# Table of elastic constant C44, longitudinal speed of sound, elastic constant C11 and lattice parameter a for crystals of space group I-4m2 that contain carbon

For 12 crystals of space group I-4m2 that contain carbon, elastic constant C44, longitudinal speed of sound, elastic constant C11 and lattice parameter a were calculated with PET-MAD-S 1.6 using UPET. The results are given below.

<table>
<tr><th>crystal</th><th>C44 (GPa)</th><th>longitudinal speed of sound (km/s)</th><th>C11 (GPa)</th><th>a (Å)</th></tr>
<tr><td>Si4SnC5</td><td>188</td><td>9.662</td><td>440.68</td><td>3.174</td></tr>
<tr><td>Ti4CN2</td><td>137</td><td>8.880</td><td>418.34</td><td>4.244</td></tr>
<tr><td>W2Ge3C5</td><td>40</td><td>5.574</td><td>310.16</td><td>3.196</td></tr>
<tr><td>Si4GeC5</td><td>225</td><td>10.604</td><td>463.53</td><td>3.113</td></tr>
<tr><td>TiMoC</td><td>87</td><td>7.032</td><td>457.52</td><td>4.259</td></tr>
<tr><td>Ge4C</td><td>67</td><td>5.603</td><td>182.75</td><td>3.670</td></tr>
<tr><td>Zr2Hf2CN2</td><td>127</td><td>6.091</td><td>390.19</td><td>4.614</td></tr>
<tr><td>Hf4CN2</td><td>132</td><td>5.409</td><td>428.83</td><td>4.551</td></tr>
<tr><td>Si2GeSnC2</td><td>117</td><td>7.027</td><td>224.54</td><td>3.444</td></tr>
<tr><td>Nb4CN2</td><td>67</td><td>6.818</td><td>480.72</td><td>4.419</td></tr>
<tr><td>NbVC</td><td>83</td><td>6.636</td><td>404.54</td><td>4.258</td></tr>
<tr><td>ZrTi2WC4</td><td>132</td><td>7.673</td><td>557.81</td><td>4.435</td></tr>
</table>

On the whole, elastic constant C44 follows longitudinal speed of sound. Entries with a higher longitudinal speed of sound mostly show a higher elastic constant C44. The tendency does not hold for Nb4CN2 compared with Hf4CN2. Although the longitudinal speed of sound of Nb4CN2 is higher (6.818 km/s against 5.409 km/s), its elastic constant C44, 67 GPa, is lower than the 132 GPa of Hf4CN2. Longitudinal speed of sound ranges from 5.409 km/s for Hf4CN2 to 10.604 km/s for Si4GeC5. The calculations leave open whether every crystal here can be made. Several may exist only on paper.